Consider 17 films with (111) faces. For each of them, work function and density of states near the Fermi level were calculated with PBE, using GPAW 26.7.0, and the results are collected in the table.

```
crystal        crystal structure                     film  work function (eV)  DOS within 0.2 eV of the Fermi level (states/eV per atom)
Pd(111)                      fcc                   13.7 Å                5.26                                                      2.312
PtIr(111)                      –   9 Å, Ir at the surface                5.65                                                      1.971
Zr(111)                      fcc                    5.1 Å                4.11                                                      1.935
Ti(111)                        –  14 Å, Ti at the surface                4.48                                                      1.893
Ti2Ni(111)                     –  10 Å, Ti at the surface                2.94                                                      1.793
Ru(111)                      fcc                   15.4 Å                4.89                                                      1.295
K2WCl6(111)                Fm-3m                   17.3 Å                4.17                                                      1.287
La3Ga(111)            Cu3Au type                   14.3 Å                2.97                                                      1.285
Cu2Pt3(111)                    –  12 Å, Cu at the surface                4.64                                                      1.133
LiPd3(111)            Cu3Au type                    4.5 Å                4.74                                                      1.103
Cs2TaCl6(111)              Fm-3m                    6.1 Å                3.21                                                      1.069
K(111)                       bcc                   13.6 Å                2.19                                                      0.928
CoPd(111)                      –   8 Å, Pd at the surface                5.01                                                      0.918
ScZnPt6(111)                   –   9 Å, Zn at the surface                4.96                                                      0.868
FeSi2(111)              fluorite                   12.4 Å                4.99                                                      0.818
CoSi2(111)              fluorite                   15.5 Å                5.07                                                      0.483
Al2Pd(111)          antifluorite                   17.2 Å                4.07                                                      0.393
```

The density of states near the Fermi level ranges from 0.393 states/eV per atom for Al2Pd(111) up to 2.312 states/eV per atom for Pd(111). Plotted against each other, density of states near the Fermi level and work function would show no clear trend in this table.